### Comparing crystals of space group P3m1 by elastic constant C44 and density

Using vdW-DF-cx in SIESTA, we calculated the elastic constant C44 and density of 11 crystals of space group P3m1, and the results are collected in the table below. Mean atomic masses come straight from the formulae rather than from the calculations.

| crystal | C44 (GPa) | density (g/cm³) | mean atomic mass (u) |
|---|---|---|---|
| PtSeS | 38.9 | 8.811 | 102.04 |
| CdHgSeS | 9.6 | 6.588 | 106.01 |
| Sn2PbSe2S | 49.9 | 6.476 | 105.77 |
| Cd2HgSeS2 | 10.7 | 5.839 | 94.75 |
| SrCdSnH2 | 32.3 | 5.725 | 64.15 |
| Zn2IN | 5.6 | 5.706 | 67.92 |
| ZnCdTe2 | 12.3 | 5.611 | 108.25 |
| ZnCdSe2 | 15.0 | 5.356 | 83.93 |
| Ga3InTe2Se2 | 7.2 | 5.295 | 92.14 |
| SnSeS | 12.4 | 5.123 | 76.58 |
| CdZnS2 | 20.0 | 4.462 | 60.48 |

Knowing the density of a crystal in this table tells one little about its elastic constant C44. If the table is split in two, the 3 crystals that contain tin average 31.5 GPa in elastic constant C44, while the remaining ones average 14.9 GPa. Of all the crystals here, Sn2PbSe2S has the highest elastic constant C44, at 49.9 GPa, and Zn2IN the lowest elastic constant C44, at 5.6 GPa.